## Computed minimum direct gap and effective hole mass across crystals of space group F-43m

The following values of minimum direct gap and effective hole mass were calculated for 10 crystals of space group F-43m with r2SCAN, using GPAW.

| crystal | minimum direct gap (eV) | hole mass (mₑ) |
|---|---|---|
| Hf5SiN8 | 1.6 | 0.7 |
| CsKScAgCl6 | 3.6 | 0.9 |
| LaAlSnPbO6 | 4.0 | 1.2 |
| LiLuRhSb | 1.0 | 0.2 |
| SiGe5N8 | 2.5 | 0.7 |
| Ti5SiN8 | 0.7 | 0.7 |
| BaLaTiAlO6 | 3.3 | 1.1 |
| LaHfAlPbO6 | 3.8 | 0.9 |
| CsKLaAgCl6 | 4.1 | 0.9 |
| LaZrAlPbO6 | 3.7 | 0.9 |

At 4.1 eV, the minimum direct gap of CsKLaAgCl6 is the largest in the set. That of Ti5SiN8, 0.7 eV, is the smallest. The minimum direct gap is mostly larger where the effective hole mass is larger, though not in every case. The tendency does not hold for BaLaTiAlO6 and LaHfAlPbO6. The effective hole mass of BaLaTiAlO6 is larger, 1.1 mₑ against 0.9 mₑ, but its minimum direct gap, 3.3 eV, is smaller than that of LaHfAlPbO6, 3.8 eV. For the 5 crystals that contain lanthanum, the mean minimum direct gap is 3.8 eV. For the remaining crystals it is 1.9 eV.